Calculated mean nearest-neighbour distance, surface energy, electron affinity and ionisation energy of films with (010) faces that contain selenium

Listed below are 8 films with (010) faces that contain selenium with their mean nearest-neighbour distance, surface energy, electron affinity and ionisation energy, all calculated with PBEsol using GPAW.

```
crystal          crystal structure    film  mean nearest-neighbour distance (Å)  surface energy (J/m²)  electron affinity (eV)  ionisation energy (eV)
BiSbTe2Se(010)                  Cm   8.5 Å                               2.7596                    0.4                     4.3                    4.74
ZnCd2Te2Se(010)               Imm2   8.8 Å                               2.6119                    0.3                     4.1                    5.22
Ge3TeSeS(010)                   Cm   4.0 Å                               2.5313                    0.3                     4.0                    4.83
Zn5Te4Se(010)                   Cm   6.4 Å                               2.5114                    0.4                     3.8                    5.29
PdPtSe4(010)                P2_1/c   8.9 Å                               2.3848                    0.6                     4.5                    4.78
AlGaSe3(010)                    Cm   7.6 Å                               2.3832                    0.3                     4.4                    5.34
GeSe2(010)                    Fdd2  21.6 Å                               2.3790                    0.3                     4.5                    5.86
Zn3SeS2(010)                  Imm2   5.8 Å                               2.2892                    0.6                     3.7                    5.69
```

The values of mean nearest-neighbour distance span from 2.7596 Å for BiSbTe2Se(010) down to 2.2892 Å for Zn3SeS2(010). Crystals with a higher ionisation energy tend to have a smaller mean nearest-neighbour distance. An exception appears when ZnCd2Te2Se(010) is compared with PdPtSe4(010). With an ionisation energy of 5.22 eV against 4.78 eV, ZnCd2Te2Se(010) has the higher ionisation energy, while its mean nearest-neighbour distance (2.6119 Å) is larger than that of PdPtSe4(010) (2.3848 Å).